### Germanium vacancies in crystals that contain germanium and their maximum shift of a host atom, defect formation energy and outward shift of the neighbours

For 16 germanium vacancies in crystals that contain germanium, the maximum shift of a host atom, defect formation energy and outward shift of the neighbours were calculated with MACE-MPA-0, using MACE, and the results are collected in the following table.

| crystal | crystal structure | defect | max. shift of a host atom (Å) | defect formation energy (eV) | mean outward shift of neighbours (Å) |
|---|---|---|---|---|---|
| SiGe2SnO8 | Pmmm | Ge vacancy (site 2 of 2), cell of 35 atoms | 0.1 | 10.43 | 0.078 |
| Si2GeN4 | Pm | Ge vacancy (site 2 of 2), cell of 27 atoms | 0.1 | 9.21 | 0.019 |
| Si3GeO8 | P2/m | Ge vacancy, cell of 71 atoms | 0.2 | 9.20 | 0.065 |
| SiGe5N8 | Pm | Ge vacancy (site 3 of 5), cell of 27 atoms | 0.3 | 8.75 | -0.111 |
| MgGa2GeN4 | I-4 | Ge vacancy, cell of 39 atoms | 0.2 | 8.42 | 0.204 |
| Si3Ge | R-3m | Ge vacancy, cell of 31 atoms | 0.3 | 2.63 | -0.253 |
| Si7Ge | R3m | Ge vacancy, cell of 31 atoms | 0.3 | 2.57 | -0.263 |
| Si5Ge5Sn2 | Pm | Ge vacancy (site 3 of 5), cell of 23 atoms | 0.3 | 2.15 | -0.252 |
| Ge3C | P3m1 | Ge vacancy (next to 3 C), cell of 35 atoms | 0.4 | 2.09 | 0.302 |
| SiGe4 | C2/m | Ge vacancy (site 1 of 4), cell of 29 atoms | 0.4 | 1.95 | -0.343 |
| SiGe7 | Pmm2 | Ge vacancy (site 2 of 5), cell of 31 atoms | 0.4 | 1.82 | -0.367 |
| Ge | I4_1/amd | Ge vacancy, +0.5% biaxial strain in the (001) plane, cell of 31 atoms | 0.4 | 1.77 | -0.351 |
| Si3Ge2 | R-3m | Ge vacancy (next to 4 Ge), cell of 29 atoms | 0.4 | 1.72 | -0.360 |
| WSiGe | I4mm | Ge vacancy, cell of 26 atoms | 0.1 | 1.41 | -0.011 |
| GeH | – | Ge vacancy, sheet, cell of 35 atoms | 2.2 | 1.04 | -1.995 |
| Ge5Sn | P3m1 | Ge vacancy (site 5 of 5), cell of 23 atoms | 0.4 | 0.70 | -0.395 |

In general, a higher defect formation energy goes together with a larger outward shift of the neighbours. Compare the Ge vacancy in SiGe5N8 with the Ge vacancy in Ge3C. The defect formation energy is higher for the Ge vacancy in SiGe5N8 (8.75 eV, against 2.09 eV), while the outward shift of the neighbours of the Ge vacancy in SiGe5N8 is smaller (-0.111 Å, against 0.302 Å). The defect formation energy is highest for the Ge vacancy in SiGe2SnO8, at 10.43 eV, and lowest for the Ge vacancy in Ge5Sn, at 0.70 eV.